Crystals that contain aluminium: reflectance at 589 nm, mean nearest-neighbour distance and extinction coefficient at 193 nm

This section reports reflectance at 589 nm, mean nearest-neighbour distance and extinction coefficient at 193 nm of 7 crystals that contain aluminium, computed with HSE06 in VASP.

```json
[
  {"crystal": "La2ScAlO6", "structure": "R-3", "reflectance at 589 nm (%)": 12, "mean nearest-neighbour distance (Å)": 2.029, "extinction coefficient at 193 nm": 0.030},
  {"crystal": "Sr2TaAlO6", "structure": "P4/mmm", "reflectance at 589 nm (%)": 11, "mean nearest-neighbour distance (Å)": 2.103, "extinction coefficient at 193 nm": 0.603},
  {"crystal": "AlCuO2", "structure": "P6_3/mmc", "reflectance at 589 nm (%)": 12, "mean nearest-neighbour distance (Å)": 1.876, "extinction coefficient at 193 nm": 1.107},
  {"crystal": "AlAgSe2", "structure": "I-42d", "reflectance at 589 nm (%)": 18, "mean nearest-neighbour distance (Å)": 2.466, "extinction coefficient at 193 nm": 1.626},
  {"crystal": "AlGa2Ag3S6", "structure": "P31c", "reflectance at 589 nm (%)": 23, "mean nearest-neighbour distance (Å)": 2.420, "extinction coefficient at 193 nm": 1.677},
  {"crystal": "Al2TeSeS", "structure": "Cc", "reflectance at 589 nm (%)": 17, "mean nearest-neighbour distance (Å)": 2.370, "extinction coefficient at 193 nm": 2.007},
  {"crystal": "AlGaTeSeS", "structure": "Cc", "reflectance at 589 nm (%)": 19, "mean nearest-neighbour distance (Å)": 2.377, "extinction coefficient at 193 nm": 2.065}
]
```

In general, the mean nearest-neighbour distance is larger where the reflectance at 589 nm is higher. The relation is a tendency, not a rule. The tendency does not hold for AlCuO2 compared with Sr2TaAlO6. With a higher reflectance at 589 nm (12 %, against 11 % for Sr2TaAlO6), AlCuO2 has a smaller mean nearest-neighbour distance, 1.876 Å against 2.103 Å. Of the crystals listed, AlAgSe2 has the largest mean nearest-neighbour distance, at 2.466 Å, and AlCuO2 the smallest, at 1.876 Å.